### Point defects in crystals that contain iron: density of states near the Fermi level and maximum atomic spin moment

With VASP, the density of states near the Fermi level and maximum atomic spin moment were computed at the PBEsol level for 16 point defects in crystals that contain iron, which are collected in the following table.

```
crystal      crystal structure                               defect  DOS within 0.4 eV of the Fermi level (states/eV per atom)  max. spin moment of an atom (μB)
FePd3               Cu3Au type           Ru-doped, cell of 32 atoms                                                        1.1                              3.28
Fe2Co3Ni2Pt               Pmmm                               25% Mn                                                        1.0                              3.10
Fe9CoPt2                  P2/m                             11.1% Mn                                                        0.8                              3.05
Fe3Ni8Pt                  Pmmm                             3.12% Co                                                        0.9                              2.89
FeNi3               Cu3Au type           Nb-doped, cell of 32 atoms                                                        0.9                              2.82
NbFeCo3Cu3               P-4m2                             16.7% Zn                                                        0.9                              2.75
Fe3Co                   P4/mmm                             12.5% Mn                                                        0.8                              2.48
AlFe3               Cu3Au type                             16.7% Pd                                                        0.7                              2.38
TaFe2              cubic Laves  Fe-on-Ta antisite, cell of 24 atoms                                                        1.2                              2.36
FeCo5                    P-6m2                                5% Ni                                                        1.2                              2.18
Fe2As                   P4/nmm           Zn-doped, cell of 24 atoms                                                        1.0                              1.97
MnFe                 CsCl type                               25% Ni                                                        1.6                              1.84
Fe2B                    I4/mcm           Co-doped, cell of 24 atoms                                                        0.9                              1.80
Li2Fe2AsP                 P4mm   Li-on-P antisite, cell of 24 atoms                                                        0.5                              1.75
LuFe2              cubic Laves  Lu-on-Fe antisite, cell of 24 atoms                                                        1.0                              1.64
FeCoB2                   I-4m2                             12.5% Cu                                                        0.6                              1.45
```

In this table, the density of states near the Fermi level does not follow the maximum atomic spin moment in any clear way. The maximum atomic spin moment of AlFe3 with 16.7% Pd is 2.38 μB and that of the Fe-on-Ta antisite in TaFe2 is 2.36 μB, so the two are close in this respect. Their density of states near the Fermi level, however, is 0.7 states/eV per atom and 1.2 states/eV per atom respectively.